Crystals that contain indium compared by Poisson's ratio and Debye temperature

PBE calculations in SIESTA 5.4.2 gave the Poisson's ratio and Debye temperature listed here for 11 crystals that contain indium.

```
crystal,structure,Poisson's ratio,elastic Debye temperature (K)
InAg2Sn,Cmmm,0.46,101
InCd3,Cu3Au type,0.41,114
AlIn,R-3m,0.45,117
GaInSb2,R-3m,0.38,160
InAlSb2,P-4m2,0.27,232
NaInSe2,R-3m,0.24,247
Li2LaIn,Heusler,0.21,282
Li3In,Fm-3m,0.23,286
InP,zinc blende,0.28,290
TiInO3,cubic perovskite,0.32,507
ScInN2,P4/mmm,0.24,602
```

Where the Poisson's ratio is higher, the Debye temperature tends to be lower. TiInO3 goes against this: its Poisson's ratio is higher than that of NaInSe2 (0.32 against 0.24), yet its Debye temperature is higher (507 K against 247 K). A further exception concerns ScInN2 and Li2LaIn. Although the Poisson's ratio of ScInN2 is higher (0.24 against 0.21), its Debye temperature is higher (602 K against 282 K). Of all entries, InAg2Sn has the highest Poisson's ratio, at 0.46, while Li2LaIn has the lowest, at 0.21.